The surface energy and electron affinity of films with (11-20) faces

What follows is a table of surface energy and electron affinity for 7 films with (11-20) faces, all of it calculated with r2SCAN in the unnamed code.

```
crystal,crystal structure,film,surface energy (J/m²),electron affinity (eV)
Mg2ZnCdO4(11-20),P3m1,8.3 Å,1.148,3.79
Ga4InP5(11-20),R3m,5.9 Å,0.877,4.85
Ga2In2AsN3(11-20),R3m,7.1 Å,0.828,4.53
In4AsP3(11-20),R3m,8.4 Å,0.658,3.88
AlInSbAs(11-20),P3m1,4.3 Å,0.469,3.61
Zn3HgS4(11-20),P3m1,3.9 Å,0.321,3.57
AmRbO2F2(11-20),R-3m,4.2 Å,0.265,3.23
```

The surface energy and the electron affinity largely move in step: the higher the one, the larger the other, as a rule. Mg2ZnCdO4(11-20) and Ga2In2AsN3(11-20) break the pattern. With 1.148 J/m², Mg2ZnCdO4(11-20) has the higher surface energy (against 0.828 J/m² for Ga2In2AsN3(11-20)), while its electron affinity of 3.79 eV is smaller than the 4.53 eV of Ga2In2AsN3(11-20). The surface energies range from 0.265 J/m² for AmRbO2F2(11-20) up to 1.148 J/m² for Mg2ZnCdO4(11-20).